Crystals of space group P4_2/mnm: density and lattice parameter a

This table covers 9 crystals of space group P4_2/mnm. It shows density and lattice parameter a. These were computed with CHGNet 0.3.0, using the chgnet package. Unlike the other columns, the mean atomic mass is not computed. The formula gives it.

| crystal | density (g/cm³) | mean atomic mass (u) | a (Å) |
|---|---|---|---|
| Li2MnF6 | 3.1 | 20 | 4.65 |
| TiO2 | 4.1 | 27 | 4.65 |
| Al2MoO6 | 4.6 | 27 | 4.53 |
| Ga2MoO6 | 5.7 | 37 | 4.64 |
| ZnO | 5.2 | 41 | 5.60 |
| MoO2 | 5.8 | 43 | 4.76 |
| In2MoO6 | 6.1 | 47 | 4.88 |
| CdO | 6.0 | 64 | 6.18 |
| HfO2 | 9.2 | 70 | 4.87 |

As a rule, a larger lattice parameter a comes with a higher mean atomic mass. The rule is not strict. The tendency does not hold for ZnO and HfO2. The lattice parameter a is 5.60 Å for ZnO and 4.87 Å for HfO2. The mean atomic mass is 41 u for ZnO and 70 u for HfO2, so lower for ZnO. Going down a group gives this series: Al2MoO6 4.53 Å, Ga2MoO6 4.64 Å, In2MoO6 4.88 Å. Each step increases the lattice parameter a. The mean lattice parameter a is 4.70 Å for the 4 crystals that contain molybdenum, and 5.19 Å for the others.